**Calculated density of states near the Fermi level, change in volume per atom, distance to the site's neighbours and substitution energy in point defects in crystals that contain silicon**

Calculated density of states near the Fermi level, change in volume per atom, distance to the site's neighbours and substitution energy are given here for 6 point defects in crystals that contain silicon. The method is HSE06, and the program is the unnamed code.

| crystal | crystal structure | defect | DOS within 0.4 eV of the Fermi level (states/eV per atom) | change in volume (%) | mean distance to neighbours (Å) | substitution energy (eV) |
|---|---|---|---|---|---|---|
| WMoSi2Ge2 | Amm2 | Zr-doped, cell of 36 atoms | 0.18 | 1.639 | 2.710 | 0.063 |
| WSi2 | I4/mmm | Ga-doped, cell of 27 atoms | 0.15 | 1.534 | 2.670 | 4.864 |
| NiSi2 | fluorite | Zn-doped, cell of 24 atoms | 0.25 | 3.852 | 2.453 | 3.456 |
| Ta5Si3 | I4/mcm | Al-doped, cell of 32 atoms | 0.27 | 0.634 | 2.791 | 0.601 |
| Sc5Si3 | P6_3/mcm | Hf-doped, cell of 48 atoms | 0.44 | -0.177 | 2.830 | 0.291 |
| CoSi2 | fluorite | Rh-doped, cell of 24 atoms | 0.25 | 1.052 | 2.328 | 0.783 |

The density of states near the Fermi level ranges from 0.15 states/eV per atom for Ga-doped WSi2 to 0.44 states/eV per atom for Hf-doped Sc5Si3. In most pairs of crystals, the one with the larger change in volume per atom has the lower density of states near the Fermi level. The tendency fails for Zn-doped NiSi2 and Ga-doped WSi2. The change in volume per atom is 3.852 % for Zn-doped NiSi2 and 1.534 % for Ga-doped WSi2. The density of states near the Fermi level is 0.25 states/eV per atom for Zn-doped NiSi2 and 0.15 states/eV per atom for Ga-doped WSi2, so that of Zn-doped NiSi2 is higher.